## Crystals that contain selenium compared by minimum direct gaps

Calculations with PBEsol in FLEUR MaX-R8.1 give the minimum direct gaps shown here. The set holds 11 crystals that contain selenium. The structures were relaxed beforehand with r2SCAN, a different method. The formula fixes the mean atomic mass. It is not an output of the calculations. A caution: some of these crystals exist only on paper. Calculations of this kind do not show which ones can be made.

| crystal | minimum direct gap (eV) | mean atomic mass (u) |
|---|---|---|
| Pb3Te2Se (P-3m1) | 0.596 | 159.30 |
| Pb3TeSe2 (Immm) | 0.317 | 151.19 |
| CdPbSe2 (P3m1) | 1.458 | 119.39 |
| BiSbSe3 (R3m) | 0.372 | 113.53 |
| ZrPtSn2Se8 (C2/m) | 0.234 | 96.29 |
| GaAuSiSe4 (I-4) | 1.097 | 87.24 |
| In4SeC2S (I-4) | 0.411 | 74.29 |
| ZnAlGaSe4 (I-4) | 1.881 | 68.28 |
| ScCuSe2 (I-42d) | 1.276 | 66.61 |
| AlSe (Pnnm) | 1.552 | 52.98 |
| K2Se (antifluorite) | 2.186 | 52.39 |

There is a tendency here. Crystals with a higher mean atomic mass mostly show a smaller minimum direct gap. Not every crystal fits. Pb3Te2Se has a higher mean atomic mass than ZrPtSn2Se8 (159.30 u against 96.29 u), but a larger minimum direct gap (0.596 eV against 0.234 eV). The largest minimum direct gap belongs to K2Se (2.186 eV). The smallest minimum direct gap belongs to ZrPtSn2Se8 (0.234 eV).